**Effective electron mass, effective hole mass and band gap for a set of crystals that contain barium**

Using GLLB-SC in GPAW, I worked out the effective electron mass, effective hole mass and band gap for 9 crystals that contain barium, and these calculated values make up the table below. Prior to the calculations reported here, each structure was relaxed with PBEsol. The mean atomic mass in the table is not a calculated result, as it follows directly from the chemical formula.

| crystal | structure | electron mass (mₑ) | hole mass (mₑ) | mean atomic mass (u) | band gap (eV) |
|---|---|---|---|---|---|
| BaMg2As2 | P-3m1 | 0.387 | 0.331 | 67.2 | 2.3 |
| BaTeSe | Fmmm | 0.412 | 0.475 | 114.6 | 1.1 |
| BaSe | rock salt | 0.422 | 0.548 | 108.2 | 4.0 |
| BaCuSF | P4/nmm | 0.436 | 1.001 | 63.0 | 3.1 |
| BaSrSi2N4 | Cmc2_1 | 0.437 | 1.078 | 42.1 | 5.4 |
| BaCa2S3 | P-3m1 | 0.460 | 0.600 | 52.3 | 4.0 |
| Ba2SnO4 | I4/mmm | 0.463 | 1.841 | 65.3 | 5.2 |
| BaO | rock salt | 0.519 | 1.041 | 76.7 | 4.4 |
| Ba3SrF8 | Pm-3m | 0.714 | 2.278 | 54.3 | 12.1 |

Ba3SrF8 comes out with the largest band gap in the table, 12.1 eV, whilst BaTeSe has the smallest band gap, 1.1 eV. Broadly speaking, the effective hole mass and the band gap rise together, though there are some exceptions. One exception concerns BaCuSF and BaSe. The effective hole mass is larger for BaCuSF (1.001 mₑ) than for BaSe (0.548 mₑ), while the band gap of BaCuSF, at 3.1 eV, is smaller than that of BaSe, at 4.0 eV.